## On the density and volume per atom of crystals of three elements

For 17 crystals of three elements, the density and volume per atom were computed with VASP 6.6.1 using PBE. The values are collected in the table below. As for the mean atomic mass, it follows from the formula alone and is not a product of the calculations.

```
crystal          structure  density (g/cm³)  mean atomic mass (u)  volume per atom (Å³)
KCaF3     cubic perovskite              2.5                  27.2                 18.00
Ba6MgSc              P-6m2              3.7                 111.7                 49.73
Sr2SeS              P4/nmm              4.0                  71.6                 29.58
Si3Ge3N8                Pm              4.2                  29.6                 11.62
Si4Ge5C3                Cm              4.3                  42.6                 16.29
ZrHfS4              P4/mmm              5.4                  66.3                 20.24
ScGaN2               P-3m1              5.6                  35.7                 10.67
ZrGe2Sn               P3m1              6.1                  88.8                 24.34
GdAlO3                C2/m              6.2                  46.4                 12.39
LuScAs2             P4/mmm              7.0                  92.4                 21.99
LaCuSb2             P4/nmm              7.3                 111.5                 25.19
Mo5Ge6Pb              P3m1              7.6                  93.6                 20.46
VMoN2                 Pmm2              7.7                  43.7                  9.43
GdGaGe               P-6m2              7.8                  99.9                 21.37
ZnAlAg6             P4/mmm              9.0                  92.4                 17.10
AlCu2Ru2            I4/mmm              9.0                  71.2                 13.08
Lu2CdHg            Heusler             11.2                 165.7                 24.60
```

Crystals with a larger volume per atom tend to have a higher mean atomic mass as well. Counter to this trend, the volume per atom of Sr2SeS (29.58 Å³) is larger than that of GdGaGe (21.37 Å³), and yet the mean atomic mass of Sr2SeS (71.6 u) is lower than that of GdGaGe (99.9 u). A close match in volume per atom does not guarantee a similar mean atomic mass. For ZrGe2Sn and Lu2CdHg, the volume per atom is 24.34 Å³ and 24.60 Å³, whereas the mean atomic mass is 88.8 u and 165.7 u.